Table of mean nearest-neighbour distance and effective electron mass for crystals of space group R-3 that contain oxygen

For 12 crystals of space group R-3 that contain oxygen, we calculated the mean nearest-neighbour distance and effective electron mass with PBEsol in ABINIT 10.8.3, and the results are listed in the table.

| crystal | mean nearest-neighbour distance (Å) | electron mass (mₑ) |
|---|---|---|
| CdSnO3 | 2.09 | 0.164 |
| ScInO3 | 2.07 | 0.435 |
| Al6TeO12 | 1.88 | 0.576 |
| TaNbAg2O6 | 2.06 | 0.451 |
| SrCaC2O6 | 1.52 | 1.623 |
| SiSn3O8 | 1.90 | 0.173 |
| CaSnB2O6 | 1.55 | 0.709 |
| GaInO3 | 1.99 | 0.179 |
| AlInO3 | 1.94 | 0.273 |
| Li8SnO6 | 1.92 | 0.598 |
| MgGeO3 | 1.91 | 0.329 |
| TeSO6 | 1.70 | 0.494 |

If we sort the table by mean nearest-neighbour distance, CdSnO3 comes out on top with 2.09 Å and SrCaC2O6 at the bottom with 1.52 Å. As a rule, the crystals with a larger mean nearest-neighbour distance have a smaller effective electron mass, though the rule is not strict. The tendency does not hold everywhere. Take TaNbAg2O6 and SiSn3O8: TaNbAg2O6 has the larger mean nearest-neighbour distance, 2.06 Å against 1.90 Å, but its effective electron mass of 0.451 mₑ is larger than the 0.173 mₑ of SiSn3O8.